Calculated band gap, work function and surface energy for 7 films with (11-20) faces. Method LDA, program SIESTA.

```
crystal	crystal structure	film	band gap (eV)	work function (eV)	surface energy (J/m²)
ZrTiN2(11-20)	R-3m	9.3 Å	0.0	2.760	3.112
LiIr(11-20)	WC type	5.3 Å	0.0	3.871	2.591
Zr2AuIrSn2(11-20)	R3m	6.8 Å	0.0	4.260	2.091
InAgAu(11-20)	R3m	6.2 Å	0.0	4.451	1.015
AuPt(11-20)	WC type	6.9 Å	0.0	5.220	2.215
NiS(11-20)	NiAs type	3.4 Å	0.0	5.250	0.547
AlP(11-20)	NiAs type	10.7 Å	0.0	5.472	1.186
```

In most rows a larger work function goes with a lower surface energy. Counterexample: work function of AuPt(11-20) is larger than that of Zr2AuIrSn2(11-20) (5.220 eV, 4.260 eV), yet the surface energy of AuPt(11-20) is higher (2.215 J/m², 2.091 J/m²).